# Computed work function and density of states near the Fermi level for films with (11-20) faces

Listed below are work function and density of states near the Fermi level of 9 films with (11-20) faces. Every value was calculated with PW91 using Quantum ESPRESSO 7.5. The crystal structures were relaxed beforehand with another method, PBEsol.

| crystal | crystal structure | film | work function (eV) | DOS within 0.2 eV of the Fermi level (states/eV per atom) |
|---|---|---|---|---|
| LiSn2As2(11-20) | R-3m | 8.0 Å | 4.1 | 0.3 |
| ZrWC2(11-20) | – | 9 Å, W at the surface | 3.8 | 0.5 |
| ZnCuSe2(11-20) | R3m | 7.8 Å | 5.6 | 0.5 |
| NbN(11-20) | WC type | 8.8 Å | 4.1 | 0.5 |
| WMoN2(11-20) | P3m1 | 8.7 Å | 4.2 | 0.6 |
| Zr3W2MoC6(11-20) | – | 9 Å, Mo at the surface | 3.7 | 0.6 |
| Ti2SeS(11-20) | P-6m2 | 11.5 Å | 3.8 | 0.8 |
| RbLi4La(11-20) | P6/mmm | 7.8 Å | 2.7 | 0.8 |
| RuMo(11-20) | WC type | 9.6 Å | 4.3 | 1.0 |

The density of states near the Fermi level does not follow the work function in any clear way across these crystals. ZnCuSe2(11-20) shows the largest work function here (5.6 eV), RbLi4La(11-20) the smallest (2.7 eV).